Each of the 9 films that contain platinum in this table has its density of states near the Fermi level and work function from a PBE calculation run in CP2K. The atomic positions and cell shapes were taken from PBEsol relaxations done beforehand.

\begin{tabular}{lrrrr}
\hline
crystal & crystal structure & film & DOS within 0.2 eV of the Fermi level (states/eV per atom) & work function (eV) \\
\hline
PdPtSnSb(11-20) & P3m1 & 6.2 Å & 0.47 & 4.46 \\
Ga3Pt2(0001) & P-3m1 & 15.6 Å & 0.21 & 4.33 \\
NiPtGe(010) & Pmmn & 11.0 Å & 0.61 & 4.99 \\
Ga2Pt(110) & antifluorite & 10.5 Å & 0.39 & 4.47 \\
PtTe(10-11) & R-3m & 6.8 Å & 0.45 & 4.23 \\
Ni5Pt2W3(110) & – & 9 Å, Pt at the surface & 1.00 & 4.98 \\
TiPtSi2(100) & Pmn2\_1 & 8.0 Å & 0.47 & 4.50 \\
PtIr(11-20) & R-3m & 8.2 Å & 1.40 & 5.17 \\
PtRh(10-10) & R-3m & 5.5 Å & 1.81 & 5.14 \\
\hline
\end{tabular}

Crystals with a higher density of states near the Fermi level tend to have a larger work function as well. One pair that goes against it is PdPtSnSb(11-20) and Ga2Pt(110). Although PdPtSnSb(11-20) has the higher density of states near the Fermi level, 0.47 states/eV per atom compared with 0.39 states/eV per atom, its work function of 4.46 eV is smaller than the 4.47 eV of Ga2Pt(110). No other crystal in the table reaches the density of states near the Fermi level of PtRh(10-10), 1.81 states/eV per atom, and none falls below that of Ga3Pt2(0001), 0.21 states/eV per atom.